Each row is one of 11 crystals with the half-Heusler structure. The columns give the elastic constant C44, effective electron mass, Debye temperature and volume per atom. These are calculated values, obtained with PBEsol in SIESTA.

```
crystal,C44 (GPa),electron mass (mₑ),elastic Debye temperature (K),volume per atom (Å³)
HfPtSi,88.9,1.0,310,18.45
TiInAu,57.2,0.6,268,20.39
TiAlAu,71.9,0.6,334,18.46
VCoSi,126.5,0.3,630,12.96
TaFeSb,82.1,0.3,372,17.12
HfInAu,67.7,0.3,255,21.69
HfAlAu,76.4,0.3,298,20.06
ZrAlAu,67.0,0.3,318,20.43
LiZnP,58.9,0.3,509,15.41
CaLiBi,12.1,0.1,182,30.63
LiZnSb,42.2,0.1,297,20.70
```

In most cases, the Debye temperature is lower where the volume per atom is larger. This is a tendency, not a rule. The trend does not hold for ZrAlAu and HfAlAu. Volume per atom: 20.43 Å³ for ZrAlAu, 20.06 Å³ for HfAlAu. Debye temperature: 318 K for ZrAlAu, 298 K for HfAlAu. So ZrAlAu has the larger volume per atom, but its Debye temperature is higher. In the series TiAlAu 334 K, ZrAlAu 318 K, HfAlAu 298 K, one element moves down its group. The Debye temperature falls at each step. The Debye temperature is highest for VCoSi and lowest for CaLiBi. The values are 630 K and 182 K.